Crystals of space group P6_3/mmc and their calculated densities of states near the Fermi level

For 7 crystals of space group P6_3/mmc we calculated the densities of states near the Fermi level with PBE in CP2K, and the table collects the results. The mean atomic mass is not a calculated result. It follows directly from the formula.

```
crystal,mean atomic mass (u),DOS within 0.2 eV of the Fermi level (states/eV per atom)
Ga2InAu2,129.6,0.360
GaMo2,87.2,0.859
Al3Ag,47.2,0.445
Li2AuP,60.5,0.070
VCoP2,43.0,0.599
NbC,52.5,0.455
ZnPd3,96.2,1.085
```

Knowing the mean atomic mass of a crystal here doesn't let you guess its density of states near the Fermi level. There is no clear pattern between them. If you scan the density of states near the Fermi level column, the top value belongs to ZnPd3 with 1.085 states/eV per atom and the bottom value to Li2AuP with 0.070 states/eV per atom.